# Crystals of space group R3 that contain oxygen compared by lattice parameter a and effective electron mass

This table brings together 7 crystals of space group R3 that contain oxygen and their lattice parameter a and effective electron mass. The numbers come from PBE+D3(BJ) calculations run in SIESTA.

```
crystal     a (Å)  electron mass (mₑ)
GaIn3O6     5.459                0.15
Al2GaInO6   5.074                0.28
Cd2SiGeO6   5.070                0.22
MgZnGe2O6   5.039                0.26
ZnCdSiGeO6  5.009                0.24
MgZnSiGeO6  4.916                0.32
Mg2SiGeO6   4.908                0.39
```

- No crystal here goes above the effective electron mass of Mg2SiGeO6, which is 0.39 mₑ, or below that of GaIn3O6, which is 0.15 mₑ.
- The lattice parameter a and the effective electron mass mostly pull in opposite directions here: a larger lattice parameter a usually comes with a smaller effective electron mass.
- Not every crystal fits, though. Al2GaInO6 has a larger lattice parameter a than ZnCdSiGeO6 (5.074 Å against 5.009 Å), yet a larger effective electron mass (0.28 mₑ against 0.24 mₑ).
- If we split the table, the 3 crystals that contain magnesium come to a mean effective electron mass of 0.32 mₑ, against 0.22 mₑ for all others.

Calculations of this kind do not tell us whether all of these crystals can actually be made. Some of them exist only on paper.